Calculated mean nearest-neighbour distance and surface energy of films with (110) faces

For 10 films with (110) faces, the following table gives the mean nearest-neighbour distance and surface energy. All values were calculated with EAM, using LAMMPS.

```
crystal       crystal structure    film  mean nearest-neighbour distance (Å)  surface energy (J/m²)
NiCu2(110)                 Immm  10.2 Å                                2.498                    2.3
Ni5Pt(110)                 Pmmm   8.4 Å                                2.487                    2.1
Nb(110)                     bcc  11.7 Å                                2.790                    2.0
AlNi(110)             CsCl type   6.1 Å                                2.433                    1.9
FeNi(110)                  P4mm   7.1 Å                                2.487                    1.7
AlCu(110)                P4/mmm   3.9 Å                                2.561                    1.5
Fe2CoAu(110)               Pmmm   8.7 Å                                2.518                    1.4
Al4Cu(110)               I4/mmm   6.0 Å                                2.617                    1.1
Ag8Au(110)               I4/mmm   6.1 Å                                2.831                    0.9
Ag(110)                     fcc   8.6 Å                                2.834                    0.8
```

Crystals with a larger mean nearest-neighbour distance mostly have a lower surface energy. Compare NiCu2(110) with AlNi(110). The mean nearest-neighbour distance of NiCu2(110) is 2.498 Å, that of AlNi(110) 2.433 Å, and yet the surface energy of NiCu2(110) (2.3 J/m²) is higher than that of AlNi(110) (1.9 J/m²). Looking down the column for mean nearest-neighbour distance, we find the largest value for Ag(110) (2.834 Å) and the smallest for AlNi(110) (2.433 Å).